# Density of states near the Fermi level, work function and surface energy in films with (100) faces

I ran PBE calculations in VASP on 13 films with (100) faces to get their density of states near the Fermi level, work function and surface energy. The table gives the results.

```
crystal          crystal structure    film  DOS within 0.2 eV of the Fermi level (states/eV per atom)  work function (eV)  surface energy (J/m²)
CaMg(100)                     Cmmm   3.9 Å                                                      0.975               3.010                   0.59
La2CdCu2(100)                 Cmmm   4.3 Å                                                      1.365               3.063                   0.98
BaSn(100)                     Cmcm   8.1 Å                                                      1.131               3.125                   0.68
SrSc2HfGe2(100)               I4mm   6.3 Å                                                      1.187               3.288                   0.97
ScCu3(100)                  I4/mmm   3.9 Å                                                      0.771               3.378                   1.27
Ti4CS(100)                   I-4m2   8.9 Å                                                      0.774               3.489                   1.09
ZrVSi(100)                  P4/nmm   3.7 Å                                                      1.336               3.749                   2.39
ScTaGa2Si2(100)                 C2   8.9 Å                                                      0.588               4.204                   1.05
ZrHfSi4(100)                  Pmma   5.5 Å                                                      0.481               4.303                   1.63
TiAl3(100)                  I4/mmm   9.7 Å                                                      0.493               4.350                   1.68
AlCu(100)                     C2/m  17.3 Å                                                      0.320               4.424                   0.83
WMoSi2Ge2(100)                C2/m  16.2 Å                                                      0.482               4.471                   1.83
Fe5Ni(100)                    Cmmm   4.0 Å                                                      0.926               4.657                   2.17
```

The highest surface energy here belongs to ZrVSi(100), at 2.39 J/m². At the other end is CaMg(100), with 0.59 J/m². There is a tendency for the work function to be larger in crystals whose surface energy is higher, but it does not hold for every pair. An exception I find is ScCu3(100), whose surface energy (1.27 J/m²) is higher than that of AlCu(100) (0.83 J/m²) while its work function (3.378 eV) is smaller than that of AlCu(100) (4.424 eV). Mean surface energy: 1.73 J/m² over the 4 crystals that contain silicon, 1.14 J/m² over the rest.